For 7 crystals that contain cadmium, band gap and effective electron mass were computed. The method was PBE+D3, and the program was CP2K 2026.2. The table shows the results. The crystal structures were relaxed beforehand with r2SCAN, a different method. The mean atomic mass is not a calculated result. It follows from the formula.

| crystal | structure | mean atomic mass (u) | band gap (eV) | electron mass (mₑ) |
|---|---|---|---|---|
| Cd4Te3Se | I-42m | 113.93 | 0.576 | 0.05 |
| Cd4H5F3 | P-43m | 42.64 | 0.831 | 0.32 |
| Mg2ZnCd2HgTe6 | P1 | 108.75 | 0.898 | 0.09 |
| Ga2CdSe4 | I-4 | 81.11 | 1.459 | 0.14 |
| CdSiGeSnO7 | P1 | 40.35 | 2.419 | 0.30 |
| Cd2HF3 | Pn-3m | 47.14 | 2.810 | 0.86 |
| CdSi2SnO7 | C2 | 36.30 | 2.899 | 0.37 |

Sorted by effective electron mass, the crystals show a mostly rising band gap. A crystal with a larger effective electron mass usually has a larger band gap. Cd4H5F3 does not follow this. Its effective electron mass is larger than that of Ga2CdSe4, 0.32 mₑ against 0.14 mₑ. Yet its band gap is smaller: 0.831 eV against 1.459 eV. The effective electron mass is largest for Cd2HF3 (0.86 mₑ) and smallest for Cd4Te3Se (0.05 mₑ). The band gaps here come from PBE+D3. Such band gaps are usually smaller than measured ones.